Below you will find 20 point defects in crystals that contain germanium. Their distance to the site's neighbours and change in volume per atom were calculated with PET-OMAD-S, and UPET was the program used.

```
crystal,crystal structure,defect,mean distance to neighbours (Å),change in volume (%)
SnGeSiC,R3m,"N-doped, cell of 28 atoms",1.82,0.191
TiGe2,Fddd,"Al-doped, cell of 36 atoms",2.76,0.044
ZrTi3Si3Ge,Pm,"8.33% Sb, +2.4% biaxial strain in the (001) plane",2.76,1.139
Hf4Co7Ge6,Im-3m,25% Ti,2.72,-1.679
Ge3N4,Fd-3m,6.25% Cl,2.47,5.566
Si5Ge2SnC4,P3m1,25% P,2.21,0.105
NiPd2PtGe4,Pm,6.25% As,2.53,0.311
GeTe,R3m,"I-doped, cell of 32 atoms",3.09,0.765
Si5Ge,P-3m1,"Sb-doped, cell of 36 atoms",2.56,1.334
Ti4Si7Ge,C2,25% Hf,2.73,3.887
Si4Ge3Sn2C3,P3m1,16.7% N,1.81,0.597
Si2GeN4,Pm,6.25% S,2.15,4.096
LiAlGe,half-Heusler,"P-doped, cell of 48 atoms",2.57,-0.830
Si4Ge3Sn3,R3m,25% P,2.54,0.618
Si2GeSnC2,P3m1,11.1% Ga,2.32,-0.254
Ge,P6_3/mmc,"3.12% Al, +2.4% biaxial strain in the (0001) plane",2.49,0.204
Ti2Si3Ge,P2,25% Nb,2.71,1.079
Ti4Si3Ge,Cmmm,6.25% Sc,2.80,0.975
GeSn3,P2/m,16.7% Ga,2.59,-5.733
Si3GeSn2,P3m1,25% Bi,2.82,3.365
```

Within this table, knowing the change in volume per atom of a crystal does not help to predict its distance to the site's neighbours in any clear way. The largest change in volume per atom belongs to Ge3N4 with 6.25% Cl, at 5.566 %. At the other end sits GeSn3 with 16.7% Ga, whose change in volume per atom of -5.733 % is the smallest in the table.